## The band gap and ionisation energy of films that contain oxygen, as calculated

Listed below are 11 films that contain oxygen with their band gap and ionisation energy. All values were calculated with r2SCAN in the unnamed code.

```
crystal,crystal structure,film,band gap (eV),ionisation energy (eV)
ZnMoO4(001),P2/c,4.9 Å,3.68,8.14
BaSr2PbO4(11-20),–,"8 Å, Pb at the surface",3.10,4.14
PbSeO3(001),P2_1/m,6.4 Å,4.19,6.03
CuScO2(11-20),–,"10 Å, Sc at the surface",2.60,4.29
GeO2(10-11),P3_121,10.3 Å,1.38,7.82
Ga2O3(100),Pbcn,14.7 Å,2.98,6.83
SiGeO4(010),Cmmm,12.3 Å,3.16,8.13
WO3(100),P4/ncc,13.1 Å,1.43,8.98
KLaHf2O6(100),I-42m,8.5 Å,4.13,6.11
MoPbO4(001),I4_1/a,6.0 Å,3.45,7.39
NbVO5(010),Cm,7.4 Å,2.35,7.31
```

- The largest band gap in the table is found for PbSeO3(001) (4.19 eV), and the smallest for GeO2(10-11) (1.38 eV).
- When the crystals are compared by ionisation energy and by band gap, no clear connection between the two is found.
- Averaged over the 3 crystals that contain lead, the band gap comes to 3.58 eV. The other crystals give a mean of 2.71 eV.